The following table collects calculated outward shift of the neighbours, defect formation energy and maximum shift of a host atom for 10 point defects in crystals that contain titanium. We obtain them with SevenNet-l3i5 in SevenNet.

| crystal | crystal structure | defect | mean outward shift of neighbours (Å) | defect formation energy (eV) | max. shift of a host atom (Å) |
|---|---|---|---|---|---|
| TiGeO4 | Cmmm | Ge vacancy, cell of 23 atoms | 0.19 | 10.3 | 0.4 |
| HfTi2TaSi8 | Pm | Si vacancy (site 2 of 8), cell of 23 atoms | -0.05 | 1.1 | 0.2 |
| Sr2TiTaO6 | P4/mmm | O vacancy (next to 1 Ta and 1 Ti), cell of 29 atoms | -0.12 | 6.0 | 0.2 |
| HfTiSi4 | Amm2 | Ti-on-Si antisite (site 3 of 4), cell of 30 atoms | 0.05 | 0.4 | 0.2 |
| ZrTi4N5 | I4/m | N vacancy (next to 5 Ti and 1 Zr), cell of 29 atoms | 0.05 | 3.0 | 0.1 |
| Ti8C5 | R-3m | C vacancy (site 1 of 3), cell of 25 atoms | 0.05 | 0.7 | 0.1 |
| Hf3TiC4 | Cmmm | Hf-on-Ti antisite, cell of 32 atoms | 0.04 | -0.4 | 0.0 |
| TiAl2 | Cmmm | Ti-on-Al antisite (site 1 of 3), cell of 36 atoms | -0.01 | -0.5 | 0.0 |
| TiRu | CsCl type | Ru vacancy, cell of 31 atoms | 0.02 | 2.6 | 0.0 |
| TiNi4Mo | F-43m | Ti vacancy, cell of 23 atoms | 0.02 | 3.4 | 0.0 |

Across the table, the outward shift of the neighbours and the maximum shift of a host atom vary without any evident connection. The smallest outward shift of the neighbours belongs to the O vacancy in Sr2TiTaO6 (-0.12 Å), the largest outward shift of the neighbours to the Ge vacancy in TiGeO4 (0.19 Å). The defect energies refer to neutral defects, with atoms exchanged with the pure elements.